**Calculated band gap, ionisation energy and electron affinity for films with (0001) faces that contain oxygen**

Listed are 9 films with (0001) faces that contain oxygen with their band gap, ionisation energy and electron affinity, all calculated with PBEsol as implemented in VASP. The geometries were relaxed with PBE prior to these calculations.

| crystal | crystal structure | film | band gap (eV) | ionisation energy (eV) | electron affinity (eV) |
|---|---|---|---|---|---|
| Y2O3(0001) | R-3c | 15.2 Å | 2.414 | 3.52 | 1.110 |
| Sc2O3(0001) | R-3c | 4.8 Å | 2.518 | 3.98 | 1.467 |
| Rh2O3(0001) | R-3c | 9.3 Å | 0.399 | 5.03 | 4.628 |
| Al2O3(0001) | R-3c | 4.4 Å | 3.393 | 5.59 | 2.200 |
| ScInO3(0001) | R-3 | 19.4 Å | 2.744 | 6.13 | 3.384 |
| LiTaO3(0001) | R-3 | 19.3 Å | 4.424 | 6.76 | 2.340 |
| SnO2(0001) | P3_221 | 8.5 Å | 1.743 | 7.55 | 5.804 |
| GeO2(0001) | P3_221 | 7.7 Å | 2.495 | 8.25 | 5.756 |
| SiO2(0001) | P3_121 | 7.3 Å | 3.494 | 8.46 | 4.964 |

Crystals with a higher ionisation energy mostly have a larger electron affinity as well, though not without exception. Compare LiTaO3(0001) with Rh2O3(0001): the ionisation energy is 6.76 eV against 5.03 eV, while the electron affinity is 2.340 eV against 4.628 eV, so the electron affinity of LiTaO3(0001) is smaller despite its higher ionisation energy. The ionisation energy of SiO2(0001), 8.46 eV, is the highest ionisation energy listed, while that of Y2O3(0001), 3.52 eV, is the lowest ionisation energy.